Results for crystals of three elements: density and volume per atom

Below are the density and volume per atom of 10 crystals of three elements. All values were calculated with r2SCAN in VASP 6.6.1.

```
crystal  structure  density (g/cm³)  volume per atom (Å³)
KZn9Co2     P6/mmm             5.95                  17.3
Be4TeS7      F-43m             2.71                  19.8
CdRh2O4     spinel             7.41                  12.2
TaNbAs2       Pmm2            10.05                  17.5
ZnSnN2      Pmc2_1             6.53                  13.5
Nb6PC5       P-31m             7.46                  12.0
Ti6CN5        C2/m             5.30                   9.6
ZrTiN2        P3m1             6.42                  10.8
ZnHg2S3      I-4m2             6.56                  23.7
AlWN2        P-6m2            10.38                   9.6
```

We saw no clear link between the volume per atom and the density of these crystals. The relation used was density = 1.6605 × (mean atomic mass in u) / (volume per atom in Å³), giving g/cm³. For the crystals that contain nitrogen, 4 in all, the mean volume per atom came to 10.9 Å³. The others averaged 17.1 Å³.